Density, volume per atom and formation energy of crystals of four elements

The table below lists the density, volume per atom and formation energy of 13 crystals of four elements, calculated with PBE+D3(BJ) in VASP 6.6.1. The mean atomic mass is not a result of the calculations but follows directly from the formula.

| crystal | structure | mean atomic mass (u) | density (g/cm³) | volume per atom (Å³) | formation energy (eV/atom) |
|---|---|---|---|---|---|
| Al3GaB4N8 | Pmm2 | 19.12 | 2.958 | 10.7 | −0.64 |
| LiYNCl | R3m | 36.33 | 3.798 | 15.9 | −1.70 |
| NbSn3SeS7 | P3m1 | 62.70 | 4.901 | 21.2 | −0.42 |
| ScCuI2F2 | P4mm | 66.72 | 5.201 | 21.3 | −2.03 |
| Ca2ZnCdO4 | P4/mmm | 40.24 | 5.233 | 12.8 | −2.11 |
| ZrHfN2Cl2 | R3m | 61.44 | 5.998 | 17.0 | −1.97 |
| GeSbAsSe4 | R3m | 83.60 | 6.125 | 22.7 | −0.06 |
| GaTlSeS | P-3m1 | 96.28 | 6.218 | 25.7 | −0.34 |
| GaTlSeS | R3m | 96.28 | 6.285 | 25.4 | −0.34 |
| In2BiSbTe6 | Cm | 132.60 | 7.003 | 31.4 | −0.20 |
| W2Mo2Se3S5 | Cm | 79.73 | 7.251 | 18.3 | −0.84 |
| TiNbW2Se8 | P3m1 | 95.02 | 7.708 | 20.5 | −0.72 |
| NbW3Te5Se3 | Pm | 126.61 | 9.145 | 23.0 | −0.31 |

The formation energy ranges from −2.11 eV/atom for Ca2ZnCdO4 to −0.06 eV/atom for GeSbAsSe4. Where the formation energy is higher, the volume per atom is mostly larger as well.

For Al3GaB4N8 (formation energy −0.64 eV/atom, volume per atom 10.7 Å³) and ScCuI2F2 (formation energy −2.03 eV/atom, volume per atom 21.3 Å³), the tendency fails: the higher formation energy belongs to Al3GaB4N8, yet its volume per atom is smaller. Among the 7 crystals that contain selenium, the formation energy averages −0.43 eV/atom, while the others average −1.44 eV/atom.